Calculated maximum zone-centre phonon frequency without LO shift, volume per atom and minimum optical phonon frequency of crystals that contain lead

Below are 13 crystals that contain lead. The maximum zone-centre phonon frequency without LO shift, volume per atom and minimum optical phonon frequency in the table come from PET-OMat-S calculations run in UPET 0.3.1.

```
crystal               max. phonon at Γ, no LO shift (cm⁻¹)  volume per atom (Å³)  min. optical phonon at Γ (cm⁻¹)
CdCo4PbB4 (Cmmm)                                    896.41                 11.18                           -33.89
TiRuPb2O6 (P4/mmm)                                  635.43                 12.54                          -101.71
Ba2PbO4 (I4/mmm)                                    519.43                 18.46                            59.41
Pb2BiPS6 (C2/m)                                     309.39                 23.64                           -92.62
ZrCo6Si2Pb4 (P-6m2)                                 289.23                 15.87                           -69.76
ZnPb3Se3S (R3m)                                     284.14                 32.79                            10.61
Hg2Pb3SeS4 (R3m)                                    225.46                 25.42                          -115.06
Ga2PbTe4 (Cccm)                                     221.05                 33.26                           -25.41
Fe2CoPb (F-43m)                                     209.19                 14.16                           145.34
YScPb (I4/mmm)                                      202.00                 27.54                            58.86
Al2Pb (antifluorite)                                159.67                 27.59                           129.43
Pb2SeS (P3m1)                                       150.84                 35.24                            36.75
Ge2PbTe3 (Immm)                                     125.75                 30.00                           -96.76
```

The extremes of the volume per atom are Pb2SeS at 35.24 Å³ and CdCo4PbB4 at 11.18 Å³. There is a tendency for the maximum zone-centre phonon frequency without LO shift to be lower where the volume per atom is larger. The trend breaks for Pb2BiPS6 and Fe2CoPb. Although Pb2BiPS6 has the larger volume per atom of the two (23.64 Å³ and 14.16 Å³), its maximum zone-centre phonon frequency without LO shift is higher, at 309.39 cm⁻¹ against 209.19 cm⁻¹. The table lists imaginary phonon frequencies as negative numbers. If one appears, the structure in this form is not stable. Whether every one of these crystals can actually be made is not something these calculations tell you. Some are known only on paper.